### Table of Fermi velocity and density of states near the Fermi level for elemental crystals

I calculated the Fermi velocity and density of states near the Fermi level of 11 elemental crystals with PBE in FLEUR, and the table below lists the results. The crystal structures had been relaxed with PBEsol before these calculations.

| crystal | structure | mean Fermi velocity (×10⁵ m/s) | DOS within 0.2 eV of the Fermi level (states/eV per atom) |
|---|---|---|---|
| Ga | Cmce | 7.881 | 0.22 |
| Au | I4/mmm | 13.849 | 0.28 |
| Al | bcc | 16.098 | 0.42 |
| Pb | fcc | 14.132 | 0.50 |
| Tl | fcc | 11.747 | 0.53 |
| In | P6/mmm | 13.014 | 0.56 |
| Te | Pm-3m | 15.459 | 0.57 |
| Ru | fcc | 7.030 | 1.05 |
| Ba | fcc | 3.117 | 1.66 |
| Ir | bcc | 3.908 | 1.75 |
| Pd | fcc | 2.930 | 2.13 |

I get the lowest density of states near the Fermi level for Ga (0.22 states/eV per atom) and the highest density of states near the Fermi level for Pd (2.13 states/eV per atom). I see a tendency for the density of states near the Fermi level to be lower where the Fermi velocity is higher. I note Te as an exception. Against Ga, it has the higher Fermi velocity (15.459 ×10⁵ m/s against 7.881 ×10⁵ m/s), while its density of states near the Fermi level is higher (0.57 states/eV per atom against 0.22 states/eV per atom).